# The band gap, volume per atom and density of crystals of space group Cm that contain nitrogen

Using tblite with GFN1-xTB, the band gap, volume per atom and density were computed for 9 crystals of space group Cm that contain nitrogen. The table below summarises the results.

| crystal | band gap (eV) | volume per atom (Å³) | density (g/cm³) |
|---|---|---|---|
| AlB4P2N3 | 0.920 | 12.848 | 2.251 |
| GaB3P2N2 | 0.896 | 10.724 | 3.718 |
| B8PN7 | 3.633 | 6.594 | 3.392 |
| B6As2PN3 | 1.371 | 9.263 | 4.298 |
| B3AsN2 | 1.152 | 10.277 | 3.646 |
| AlB5PN5 | 0.166 | 12.261 | 2.054 |
| B6AsP2N3 | 1.500 | 9.015 | 3.741 |
| GaB3As2N2 | 0.000 | 12.966 | 4.482 |
| AlB5AsN5 | 0.000 | 11.744 | 2.663 |

On the whole, where the volume per atom was larger, the band gap was smaller. Compared with AlB5AsN5, AlB4P2N3 had a larger volume per atom, 12.848 Å³ against 11.744 Å³, and yet a larger band gap, 0.920 eV against 0.000 eV, contrary to the tendency.